Calculated formation energy, density and mean nearest-neighbour distance for crystals of space group Cc

This table lists the formation energy, density and mean nearest-neighbour distance of 7 crystals of space group Cc, calculated with PET-OMat-S in UPET 0.3.1. The mean atomic mass is determined by the formula and is therefore independent of the method used.

```
crystal	formation energy (eV/atom)	density (g/cm³)	mean atomic mass (u)	mean nearest-neighbour distance (Å)
AlIn2P3	-0.359	3.974	58	2.442
Al2Se3	-0.843	3.727	58	2.385
AlGa2P3	-0.485	3.435	43	2.381
Au2PbS3	-0.068	5.477	116	2.375
MgZn2S3	-1.012	3.288	42	2.374
FeNi2C	0.070	7.789	46	1.883
Ge2SnN4	0.106	5.874	46	1.881
```

As a tendency, the density is higher for crystals whose formation energy is higher. The tendency does not hold for AlGa2P3 and Al2Se3. Although the formation energy of AlGa2P3 is higher (-0.485 eV/atom compared with -0.843 eV/atom), its density, 3.435 g/cm³, is lower than that of Al2Se3, 3.727 g/cm³.